# A table of density, mean nearest-neighbour distance and minimum direct gap for crystals of three elements

We calculated the density, mean nearest-neighbour distance and minimum direct gap of 8 crystals of three elements with PBEsol in VASP, and the results are listed below. The mean atomic mass is fixed by the formula, so it is not a calculated result like the rest.

| crystal | structure | density (g/cm³) | mean nearest-neighbour distance (Å) | minimum direct gap (eV) | mean atomic mass (u) |
|---|---|---|---|---|---|
| SnPb6Te7 | R-3 | 8.1 | 3.1868 | 0.5 | 161 |
| AgBiF4 | Cmmm | 6.1 | 2.2815 | 1.5 | 65 |
| HfSi3O8 | Cmmm | 6.0 | 1.8133 | 3.3 | 33 |
| YGa3N4 | P-43m | 5.7 | 2.0082 | 1.9 | 44 |
| CsSnI3 | P4/mbm | 4.6 | 3.2607 | 0.3 | 126 |
| GaAl3N4 | C2/m | 4.2 | 1.9030 | 2.7 | 26 |
| Li2TiO3 | Immm | 3.6 | 1.9720 | 2.4 | 18 |
| Li8SO3 | P-42m | 1.3 | 1.8256 | 2.6 | 11 |

If you sort the crystals by minimum direct gap, the mean nearest-neighbour distance generally falls as you go, if not at every single step. Not all crystals follow this pattern. The minimum direct gap is larger for GaAl3N4 (2.7 eV) than for Li8SO3 (2.6 eV), whereas the mean nearest-neighbour distance of GaAl3N4 (1.9030 Å) is larger than that of Li8SO3 (1.8256 Å). Looking down the minimum direct gap column, the largest value belongs to HfSi3O8 (3.3 eV) and the smallest to CsSnI3 (0.3 eV). The mean minimum direct gap is 2.8 eV among the 3 crystals that contain oxygen, compared with 1.4 eV among the rest.